This page collects the calculated minimum direct gap, density and mean nearest-neighbour distance of 12 crystals that contain zirconium, obtained with PBE in VASP 6.6.1. Mean atomic mass is fixed by the formula and is not a result of the calculations.

```json
[
  {"crystal": "ZrSnO4 (Pnc2)", "minimum direct gap (eV)": 2.9, "density (g/cm³)": 6.035, "mean nearest-neighbour distance (Å)": 2.0528, "mean atomic mass (u)": 45.7},
  {"crystal": "SrZr2PbO6 (P4/mmm)", "minimum direct gap (eV)": 3.1, "density (g/cm³)": 6.514, "mean nearest-neighbour distance (Å)": 2.2584, "mean atomic mass (u)": 57.3},
  {"crystal": "Zr3HfS8 (Amm2)", "minimum direct gap (eV)": 0.9, "density (g/cm³)": 4.732, "mean nearest-neighbour distance (Å)": 2.5460, "mean atomic mass (u)": 59.1},
  {"crystal": "ZrHfTi2O8 (C2/m)", "minimum direct gap (eV)": 2.1, "density (g/cm³)": 5.799, "mean nearest-neighbour distance (Å)": 2.0044, "mean atomic mass (u)": 41.1},
  {"crystal": "ZrTi3O8 (Pm)", "minimum direct gap (eV)": 3.1, "density (g/cm³)": 2.786, "mean nearest-neighbour distance (Å)": 1.8720, "mean atomic mass (u)": 30.2},
  {"crystal": "ZrHfO4 (P4/nbm)", "minimum direct gap (eV)": 3.9, "density (g/cm³)": 8.236, "mean nearest-neighbour distance (Å)": 2.0856, "mean atomic mass (u)": 55.6},
  {"crystal": "ZrSO (P2_13)", "minimum direct gap (eV)": 3.1, "density (g/cm³)": 4.879, "mean nearest-neighbour distance (Å)": 2.2606, "mean atomic mass (u)": 46.4},
  {"crystal": "ZrTiS4 (P4/nbm)", "minimum direct gap (eV)": 0.3, "density (g/cm³)": 3.734, "mean nearest-neighbour distance (Å)": 2.3974, "mean atomic mass (u)": 44.6},
  {"crystal": "BaNaZrBiO6 (F-43m)", "minimum direct gap (eV)": 1.2, "density (g/cm³)": 6.230, "mean nearest-neighbour distance (Å)": 2.2673, "mean atomic mass (u)": 55.7},
  {"crystal": "Rb2ZrWCl6 (P-3m1)", "minimum direct gap (eV)": 0.5, "density (g/cm³)": 3.993, "mean nearest-neighbour distance (Å)": 2.7407, "mean atomic mass (u)": 65.9},
  {"crystal": "CaZr2PbO6 (Pmm2)", "minimum direct gap (eV)": 3.3, "density (g/cm³)": 5.915, "mean nearest-neighbour distance (Å)": 2.1187, "mean atomic mass (u)": 52.6},
  {"crystal": "ZrHf3S8 (Pmm2)", "minimum direct gap (eV)": 0.8, "density (g/cm³)": 5.950, "mean nearest-neighbour distance (Å)": 2.5314, "mean atomic mass (u)": 73.6}
]
```

On the whole, the mean atomic mass is higher where the mean nearest-neighbour distance is larger. ZrTiS4 goes against this: its mean nearest-neighbour distance is larger than that of ZrHfO4 (2.3974 Å against 2.0856 Å), yet its mean atomic mass is lower (44.6 u against 55.6 u). Of all entries, Rb2ZrWCl6 has the largest mean nearest-neighbour distance (2.7407 Å) and ZrTi3O8 the smallest mean nearest-neighbour distance (1.8720 Å).